**Crystals of space group P-62m and their calculated birefringence and minimum direct gap**

Gathered in the table are 10 crystals of space group P-62m, together with their birefringence and minimum direct gap as calculated with the unnamed code using PBEsol.

| crystal | birefringence, extraordinary less ordinary index | minimum direct gap (eV) |
|---|---|---|
| CaF2 | −0.017 | 7.0 |
| SrF2 | −0.013 | 6.8 |
| ThNa2F6 | 0.055 | 6.7 |
| ThK2F6 | 0.043 | 6.6 |
| ThRb2F6 | 0.035 | 6.5 |
| ThCs2F6 | 0.027 | 6.5 |
| BaF2 | −0.015 | 6.4 |
| Ca2H3NO6 | −0.112 | 3.4 |
| Mg6SeS5 | 0.007 | 3.1 |
| Ca6SeS5 | 0.018 | 2.5 |

At one end of the range of minimum direct gaps stands CaF2 with 7.0 eV, at the other Ca6SeS5 with 2.5 eV. Knowing the birefringence of a crystal in this set says little about its minimum direct gap, since the two vary without any evident pattern. The minimum direct gap drops at each step through CaF2 7.0 eV, SrF2 6.8 eV, BaF2 6.4 eV, a series in which only one element moves down its group. Averaged over the 7 crystals that contain fluorine, the minimum direct gap is 6.6 eV, while the other crystals average 3.0 eV.